### Values of bulk modulus, transverse speed of sound and volume per atom in a set of crystals of three elements

Below are r2SCAN values of bulk modulus, transverse speed of sound and volume per atom for 16 crystals of three elements, all calculated with the unnamed plane-wave code.

\begin{tabular}{lrrr}
\hline
crystal & bulk modulus (GPa) & transverse speed of sound (km/s) & volume per atom (Å³) \\
\hline
IrRu3O8 (Immm) & 289.7 & 3.61 & 10.444 \\
Ti3NbC4 (Pm-3m) & 277.9 & 5.97 & 10.442 \\
HfTiN2 (Pmmn) & 275.5 & 3.95 & 10.652 \\
ScZrN2 (Pmmn) & 238.2 & 5.53 & 11.698 \\
W2SiGe3 (Amm2) & 200.1 & 3.82 & 14.643 \\
Zn2SnO4 (spinel) & 174.2 & 2.88 & 11.513 \\
Cd2SnO4 (spinel) & 147.2 & 2.42 & 13.869 \\
Zn3CdO4 (P-43m) & 137.7 & 2.28 & 12.800 \\
NiSiGe (P4/mmm) & 137.7 & 2.62 & 14.170 \\
MgSnN2 (P3m1) & 126.5 & 3.52 & 14.033 \\
AlCd2Cu5 (I4/mmm) & 120.3 & 2.29 & 13.890 \\
AlGa2P3 (I-4m2) & 88.7 & 3.97 & 20.362 \\
ThLaAg4 (P6/mmm) & 69.2 & 1.59 & 23.694 \\
In2AsP (Pm) & 62.8 & 2.47 & 27.090 \\
PNO (I2\_12\_12\_1) & 57.6 & 4.68 & 12.423 \\
Hg4SeS3 (Cm) & 55.0 & 1.36 & 26.898 \\
\hline
\end{tabular}

The bulk modulus is highest for IrRu3O8, at 289.7 GPa, and lowest for Hg4SeS3, at 55.0 GPa. A higher bulk modulus mostly goes with a smaller volume per atom, though not in every case. Exceptions exist. One is W2SiGe3, whose bulk modulus of 200.1 GPa is higher than the 57.6 GPa of PNO, while its volume per atom of 14.643 Å³ is larger than the 12.423 Å³ of PNO.